### Calculated mean nearest-neighbour distance, band gap and lattice parameter c in crystals of space group R-3m

Here 7 crystals of space group R-3m are listed with mean nearest-neighbour distance, band gap and lattice parameter c. These values were calculated in VASP with r2SCAN0.

| crystal | mean nearest-neighbour distance (Å) | band gap (eV) | c (Å) |
|---|---|---|---|
| ScInS2 | 2.735 | 1.59 | 22.4125 |
| GaInN2 | 2.176 | 2.96 | 15.3443 |
| YGaN2 | 2.242 | 3.59 | 15.3257 |
| NaScS2 | 2.656 | 3.71 | 19.6719 |
| KScS2 | 2.742 | 3.79 | 21.7671 |
| Mg2GaIn3O8 | 2.031 | 4.87 | 15.0132 |
| Mg2Al3GaO8 | 1.915 | 7.78 | 14.1328 |

At 2.742 Å, KScS2 has the largest mean nearest-neighbour distance in the table. At the other end stands Mg2Al3GaO8, with 1.915 Å. Crystals with a larger lattice parameter c mostly have a larger mean nearest-neighbour distance as well. The rule has exceptions. The tendency fails for ScInS2 and KScS2. The lattice parameter c is 22.4125 Å for ScInS2 and 21.7671 Å for KScS2. The mean nearest-neighbour distance is 2.735 Å for ScInS2 and 2.742 Å for KScS2, so that of ScInS2 is smaller.